**Table of density, formation energy and volume per atom, crystals that contain cobalt**

Calculated values of density, formation energy and volume per atom for 13 crystals that contain cobalt follow. Method: PET-OMat-S. Program: UPET 0.3.1. The mean atomic mass is not a calculated result. It follows from the formula. These calculations do not show whether all of these crystals can be made. Some exist only on paper.

| crystal | structure | density (g/cm³) | formation energy (eV/atom) | mean atomic mass (u) | volume per atom (Å³) |
|---|---|---|---|---|---|
| MnCoP | Pnma | 7.1 | −0.65 | 48.3 | 11.30 |
| Co3NiSi3Ge | R3 | 7.2 | −0.46 | 49.0 | 11.37 |
| Co3NiSi8 | C2/m | 5.0 | −0.44 | 38.3 | 12.85 |
| CoNi4PdSi12 | Cmmm | 5.0 | −0.35 | 41.0 | 13.64 |
| TiMnCo2 | Heusler | 7.3 | −0.30 | 55.2 | 12.50 |
| TiAl2Co2W | P-4m2 | 8.3 | −0.23 | 67.3 | 13.46 |
| Mn3Co2Ni4Pt3 | P2/m | 12.0 | −0.12 | 91.9 | 12.75 |
| Co5RhMo2 | Amm2 | 10.2 | −0.08 | 73.7 | 12.01 |
| Mn5Co4Ni | P4/mmm | 8.0 | −0.06 | 56.9 | 11.78 |
| Fe3Co2Ni3 | P-4m2 | 8.6 | −0.03 | 57.7 | 11.18 |
| Co5Ni4Pd | P3m1 | 9.3 | 0.04 | 63.6 | 11.37 |
| MnFe2Co | P2/m | 8.3 | 0.05 | 56.4 | 11.32 |
| TaCoW | P3m1 | 15.4 | 0.28 | 141.2 | 15.20 |

Where the mean atomic mass is higher, the density is usually higher too. TiAl2Co2W has a higher mean atomic mass than Fe3Co2Ni3 (67.3 u against 57.7 u). Its density is nevertheless lower: 8.3 g/cm³ against 8.6 g/cm³. TiAl2Co2W has heavier atoms than Fe3Co2Ni3 and is still less dense. Its volume per atom is 13.46 Å³, that of Fe3Co2Ni3 11.18 Å³, and this settles it. Mean density: 5.7 g/cm³ for the 3 crystals that contain silicon, 9.4 g/cm³ for the rest.